The table lists the band gap, density and mean nearest-neighbour distance of 9 crystals of space group C2/m that contain oxygen, calculated with LDA in VASP.

| crystal | band gap (eV) | density (g/cm³) | mean nearest-neighbour distance (Å) |
|---|---|---|---|
| Li3Cu2SbO6 | 0.000 | 5.427 | 1.987 |
| V2MnCrO8 | 0.000 | 4.216 | 1.737 |
| Mn2P2O7 | 1.058 | 3.907 | 1.631 |
| MgSn2O4 | 0.650 | 5.956 | 2.036 |
| AgBiO2 | 1.002 | 8.368 | 2.044 |
| AlGa2Au3O6 | 0.280 | 10.392 | 1.961 |
| CrAuO2 | 0.247 | 10.453 | 1.986 |
| HfSi3O8 | 3.345 | 6.192 | 1.797 |
| VIr3O8 | 0.000 | 10.246 | 1.917 |

The band gap and the density do not appear to be related in any consistent way here.

Measured volumes are generally a little larger than those from LDA, so measured densities tend to be slightly lower.